Using CP2K with LDA, the density and volume per atom were calculated for 11 crystals of space group Imm2 that contain tin, and the results are collected in the table below. The mean atomic mass does not come from the calculations, since it is fixed by the chemical formula.

| crystal | mean atomic mass (u) | density (g/cm³) | volume per atom (Å³) |
|---|---|---|---|
| Si2Sn | 58.29 | 4.1 | 23.56 |
| Si3Ge2Sn | 58.04 | 4.3 | 22.28 |
| SiSn | 73.40 | 4.7 | 25.73 |
| SiGe2Sn3 | 88.25 | 5.5 | 26.69 |
| Ge2Sn | 87.99 | 5.8 | 25.36 |
| GeSn | 95.67 | 5.8 | 27.27 |
| Sn5TeSe2S2 | 94.32 | 6.1 | 25.70 |
| Cd2SnSeS2 | 81.10 | 6.3 | 21.43 |
| Sn5Te2Se2S | 103.88 | 6.3 | 27.23 |
| SnPb2TeS2 | 120.80 | 7.5 | 26.60 |
| Sn2Pb3Te3Se2 | 139.98 | 7.9 | 29.46 |

Sn2Pb3Te3Se2 has the largest volume per atom in the table (29.46 Å³), while the smallest volume per atom belongs to Cd2SnSeS2 (21.43 Å³). As a rough trend, the volume per atom is larger for crystals whose mean atomic mass is higher.

Ge2Sn departs from this tendency: its mean atomic mass is higher than that of SiSn (87.99 u against 73.40 u), yet its volume per atom is smaller (25.36 Å³ against 25.73 Å³). The 4 crystals that contain tellurium have a mean volume per atom of 27.25 Å³, while the others have a mean volume per atom of 24.62 Å³.